# Table of band gap and lattice parameter a for crystals of space group P-31m

I ran r2SCAN+D3(BJ) calculations in the unnamed code for 9 crystals of space group P-31m and collected their band gap and lattice parameter a in the table below.

```
crystal,band gap (eV),a (Å)
ScSiSe3,1.39,6.478
ScSiTe3,0.83,7.013
GaGeTe3,0.31,6.953
CaRu2O6,0.00,5.205
ScSiS3,1.33,6.193
Li2SnF6,6.37,4.897
Ti6NO2,0.00,5.112
InGeTe3,0.77,7.144
GeBiTe3,0.54,7.358
```

Comparing band gap with lattice parameter a across these crystals gives no recognisable trend. The lattice parameter a ranges from 4.897 Å for Li2SnF6 to 7.358 Å for GeBiTe3. Mean lattice parameter a: 7.117 Å for the 4 crystals that contain tellurium, 5.577 Å for the others. The series ScSiS3 6.193 Å, ScSiSe3 6.478 Å, ScSiTe3 7.013 Å changes one element down a group of the periodic table, and each step raises the lattice parameter a.